## Point defects in crystals that contain indium: change in volume per atom and distance to the site's neighbours

Below are the change in volume per atom and distance to the site's neighbours of 17 point defects in crystals that contain indium, all computed with PET-MAD-S 1.6 using UPET.

| crystal | crystal structure | defect | change in volume (%) | mean distance to neighbours (Å) |
|---|---|---|---|---|
| Sc3InN4 | Cmmm | Al-doped, cell of 32 atoms | −2.2 | 2.1505 |
| InP | zinc blende | Li-doped, cell of 32 atoms | −1.1 | 2.4489 |
| Y2ScInN4 | I-4m2 | Mg-doped, cell of 32 atoms | −0.7 | 2.3591 |
| InSb | zinc blende | Se-doped, cell of 32 atoms | −0.6 | 2.8041 |
| In2Au | antifluorite | 3.12% Ag | −0.5 | 2.9340 |
| AlGaIn2As4 | P3m1 | Zn-doped, cell of 32 atoms | −0.4 | 2.4834 |
| Al2In4Sb3P3 | P3m1 | Zn-doped, cell of 36 atoms | −0.3 | 2.6130 |
| GaInP2 | P3m1 | 25% Cd | −0.2 | 2.5085 |
| In3AsPN | P3m1 | S-doped, cell of 24 atoms | 0.1 | 2.5976 |
| Sc2InN3 | P-3m1 | Cd-doped, cell of 48 atoms | 0.2 | 2.3712 |
| InN | rock salt | Sb-doped, cell of 32 atoms | 0.4 | 2.2021 |
| GaInAs2 | Cm | 12.5% Ge | 0.4 | 2.4797 |
| LiInAg2 | Heusler | Mg-doped, cell of 32 atoms | 0.7 | 2.9401 |
| Li2In2SeS3 | C2 | 12.5% Sn | 0.8 | 2.4696 |
| AlIn2SbAs2 | P3m1 | Hg-doped, cell of 24 atoms | 1.0 | 2.7212 |
| LaInPtSi2 | Pmm2 | 25% Ge | 1.9 | 2.6794 |
| ZnAlInO4 | R3m | Sn-doped, cell of 28 atoms | 3.6 | 2.0178 |

Mg-doped LiInAg2 has the largest distance to the site's neighbours in the table, 2.9401 Å, and Sn-doped ZnAlInO4 the smallest distance to the site's neighbours, 2.0178 Å. No clear trend connects distance to the site's neighbours with change in volume per atom in this table.